## Volume per atom and effective hole mass of crystals that contain germanium

This page collects calculated volume per atom and effective hole mass for 7 crystals that contain germanium. The calculations used rev-vdW-DF2 in VASP.

```
crystal        structure  volume per atom (Å³)  hole mass (mₑ)
SiGe3O8             C2/m                  9.13            1.31
Ge4Te3Se              Pm                 26.69            0.14
Ge4Sn4Te2Se5S         Pm                 26.33            0.40
ZrGeO3              I4/m                 15.95            1.66
MgSi2GeO6             R3                 11.67            1.27
Ge5Sn3Se8             Cm                 24.95            0.40
Ge2PBr            Pmn2_1                 23.43            0.42
```

Ge4Te3Se has the largest volume per atom here (26.69 Å³). SiGe3O8 has the smallest (9.13 Å³). Where the volume per atom is larger, the effective hole mass is usually smaller. An example against the trend: ZrGeO3 has a volume per atom of 15.95 Å³, SiGe3O8 one of 9.13 Å³. The effective hole mass of ZrGeO3 is 1.66 mₑ, which is larger than 1.31 mₑ for SiGe3O8. The 3 crystals that contain oxygen have a mean volume per atom of 12.25 Å³. The others average 25.35 Å³.